The following table contains calculated values of Debye temperature, elastic constant C12 and density for 8 crystals of space group P4/mmm. The calculations were carried out in UPET with PET-OMat-S.

| crystal | elastic Debye temperature (K) | C12 (GPa) | density (g/cm³) |
|---|---|---|---|
| TaNbCN | 514.6 | 300.7 | 11.18 |
| MnFeW2 | 277.1 | 203.1 | 14.65 |
| TiTaC2 | 653.8 | 192.9 | 9.77 |
| BaHfAl2O6 | 596.8 | 166.8 | 7.22 |
| NiRuSi4 | 405.6 | 100.7 | 5.27 |
| CrMoO6 | 654.9 | 100.3 | 3.77 |
| CoRu | 506.2 | 85.3 | 10.92 |
| NaLaSbI | 193.3 | 37.6 | 4.84 |

In general, the elastic constant C12 tends to be higher where the density is higher. This is a tendency, not a strict rule. An exception to this tendency is formed by CoRu and BaHfAl2O6. The density of CoRu is higher (10.92 g/cm³ against 7.22 g/cm³), yet its elastic constant C12 (85.3 GPa) is lower than that of BaHfAl2O6 (166.8 GPa).